### The band gaps of crystals that contain chlorine

Calculations with revPBE in FLEUR provided the band gaps of 13 crystals that contain chlorine, which are listed in the table below. Structural relaxation preceded these calculations and was performed with PBEsol. Unlike the other columns, the mean atomic mass is obtained from the formula rather than from the calculations.

```
crystal     structure  band gap (eV)  mean atomic mass (u)
K2SnCl6         Fm-3m           2.55                    46
ZnCl2            Pnnm           3.41                    45
ScCl2        fluorite           0.00                    39
Cs2NaYCl6       Fm-3m           5.23                    59
CaCl2        fluorite           5.01                    37
Cs2NaSbCl6      Fm-3m           3.13                    62
CaCl2            Pnnm           5.59                    37
AgCl        rock salt           1.03                    72
LiAg2BrCl2       P3m1           1.90                    62
K2TiCl6         Fm-3m           2.14                    38
KCl         CsCl type           5.47                    37
Li3Cl2F        I4/mmm           6.45                    18
Ag3Cl2F        I4/mmm           0.74                    69
```

The mean atomic mass and the band gap tend to move in opposite directions: where the mean atomic mass is higher, the band gap is mostly smaller. Cs2NaSbCl6 and ScCl2 run against this tendency. Cs2NaSbCl6 has the higher mean atomic mass of the two (62 u and 39 u), while its band gap is larger (3.13 eV and 0.00 eV). The trend also fails for Cs2NaYCl6 relative to K2TiCl6. Although the mean atomic mass of Cs2NaYCl6, at 59 u, is higher than the 38 u of K2TiCl6, the band gap of Cs2NaYCl6 is larger, with 5.23 eV compared with 2.14 eV. The mean band gap is 1.22 eV among the 3 crystals that contain silver and 3.90 eV among the others. Among these crystals, Li3Cl2F has the largest band gap, at 6.45 eV, and ScCl2 the smallest, at 0.00 eV.